# Formation energy and volume per atom of crystals that contain ruthenium

For 11 crystals that contain ruthenium, the table gives the formation energy and volume per atom as calculated with PET-OMat-S. The calculations were run in UPET. Unlike the other columns, the mean atomic mass was not calculated but taken from the formula.

```
crystal              mean atomic mass (u)  formation energy (eV/atom)  volume per atom (Å³)
CrCd2Pt2Ru (R3m)                      128                      0.3494                 19.68
CoNiRu2 (P-6m2)                        80                      0.1470                 12.36
Co2RuSi (Heusler)                      62                     -0.0366                 11.94
AlCuRu2 (Heusler)                      73                     -0.0701                 13.29
HgRu2Si (P4/mmm)                      108                     -0.0702                 15.08
Nb2Co3Ru (P6_3/mmc)                    77                     -0.1615                 13.38
NbCr2RuN2 (P4mm)                       54                     -0.1968                 10.99
Ni2IrRuSi8 (P4/mmm)                    53                     -0.3948                 14.36
Ir3RuSi8 (C2/m)                        75                     -0.4545                 15.61
ZrRuSb (P31m)                         105                     -0.5382                 19.35
Pt2Ru2Si3Ge (Pm)                       94                     -0.5804                 14.77
```

Crystals with a larger volume per atom mostly have a higher mean atomic mass as well. Compare Ni2IrRuSi8 and CoNiRu2: the volume per atom is larger for Ni2IrRuSi8 (14.36 Å³, against 12.36 Å³), but the mean atomic mass is lower (53 u, against 80 u). Taking the 3 crystals that contain cobalt on their own, their volume per atom averages 12.56 Å³, against 15.39 Å³ for the rest.